### Density and volume per atom of crystals of three elements

Below, the density and volume per atom of 8 crystals of three elements are shown. These values were obtained from PET-OMat-S calculations in UPET 0.3.1.

```
crystal               density (g/cm³)  volume per atom (Å³)
Sc3GaN4 (Cm)                      4.1                  13.2
Mg7CdO8 (P2/m)                    4.2                  10.2
Li2GaRh (F-43m)                   5.7                  13.5
Co2Pd2N (P4/mmm)                  9.5                  12.1
PdWSi (half-Heusler)             10.3                  17.2
Th2CoN3 (Immm)                   11.1                  14.1
W2SiGe (P-6m2)                   12.6                  15.5
Mn6NiPt5 (Pmmm)                  13.0                  14.6
```

The volume per atom ranges from 10.2 Å³ for Mg7CdO8 to 17.2 Å³ for PdWSi. Crystals with a higher density mostly have a larger volume per atom as well. This is a tendency, not a strict rule.

One exception is Mn6NiPt5 compared with PdWSi: Mn6NiPt5 has the higher density of the two (13.0 g/cm³ against 10.3 g/cm³), yet its volume per atom is smaller (14.6 Å³ against 17.2 Å³). Density follows from the mean atomic mass and the volume per atom. The mass is divided by the volume. When u and Å³ are the units, multiplication by 1.6605 yields g/cm³.